For 14 crystals that contain cobalt, the density of states near the Fermi level, degree of spin polarisation near the Fermi level and maximum atomic spin moment given here were calculated with r2SCAN, using the unnamed code. All structures used here were previously relaxed with PBEsol.

```
crystal              DOS within 0.2 eV of the Fermi level (states/eV per atom)  degree of spin polarisation (%)  max. spin moment of an atom (μB)
Ba2VCoO6 (Pmm2)                                                           0.21                               62                             2.478
Y2AlCoO6 (P-6m2)                                                          0.31                              100                             2.850
Co2Pd2SiGe (P-6m2)                                                        0.37                               28                             1.582
CrCo3Si4 (R3)                                                             0.41                               40                             1.072
Al2Co3Ag3 (Fmmm)                                                          0.42                               21                             1.654
Co2RhW (P4/mmm)                                                           0.45                                5                             0.729
Mn3Co2PtSb3 (P3m1)                                                        0.46                               58                             3.736
In2Co3Pd3Sb2 (Pmm2)                                                       0.55                               23                             1.683
Fe3Co2Pt3 (P-4m2)                                                         0.65                               56                             3.127
Fe3CoNi3 (Imm2)                                                           0.75                               65                             2.900
Co8PdRu (P2/m)                                                            0.79                               54                             2.034
Fe3CoNiPd (Amm2)                                                          0.80                               66                             3.054
Co2Ni2Pt (R3m)                                                            0.88                               69                             2.004
TaCoIr (Imma)                                                             1.00                               23                             1.537
```

Taken as a whole, the data suggest that a higher degree of spin polarisation near the Fermi level is usually accompanied by a larger maximum atomic spin moment. The tendency does not hold for Co2Ni2Pt and Fe3Co2Pt3. With a degree of spin polarisation near the Fermi level of 69 %, Co2Ni2Pt exceeds Fe3Co2Pt3 (56 %) in this respect, but its maximum atomic spin moment of 2.004 μB is smaller than that of Fe3Co2Pt3, which is 3.127 μB. A further exception is Y2AlCoO6, whose degree of spin polarisation near the Fermi level is higher than that of Mn3Co2PtSb3 (100 % against 58 %), yet whose maximum atomic spin moment, at 2.850 μB, is smaller than the 3.736 μB found for Mn3Co2PtSb3. A mean maximum atomic spin moment of 3.027 μB is found for the 3 entries that contain iron, compared with 1.942 μB for the rest of the table.